**Crystals of space group R-3m: minimum optical phonon frequency and band gap**

The following table gives minimum optical phonon frequency and band gap for 12 crystals of space group R-3m. Each value is a calculated one. The method is r2SCAN+rVV10, and the program is the unnamed code.

| crystal | min. optical phonon at Γ (cm⁻¹) | band gap (eV) |
|---|---|---|
| PbBr2 | 65.1 | 2.90 |
| PbI2 | 60.0 | 2.60 |
| GaS | 75.6 | 1.95 |
| AgAu3O2 | 52.3 | 1.12 |
| Sc2PbTe4 | 40.6 | 0.81 |
| PbAs2Te2O2 | −170.2 | 0.74 |
| PbAs2Te2S2 | 30.3 | 0.65 |
| Bi2Te2S | 36.3 | 0.57 |
| PbAs2Te2Se2 | 33.2 | 0.54 |
| Sn2SeS | −53.9 | 0.00 |
| Ge2SeS | −123.7 | 0.00 |
| BaPbO2 | −152.6 | 0.00 |

Crystals with a higher minimum optical phonon frequency mostly have a larger band gap as well. An exception is PbAs2Te2Se2. Its minimum optical phonon frequency of 33.2 cm⁻¹ is higher than the −170.2 cm⁻¹ of PbAs2Te2O2. Its band gap of 0.54 eV is smaller than the 0.74 eV of PbAs2Te2O2. We can split the table in two. The 3 crystals that contain oxygen average −90.2 cm⁻¹ in minimum optical phonon frequency. The others average 18.2 cm⁻¹.

Imaginary phonon frequencies appear in the table with a minus sign. Their presence means this form of the structure is not stable.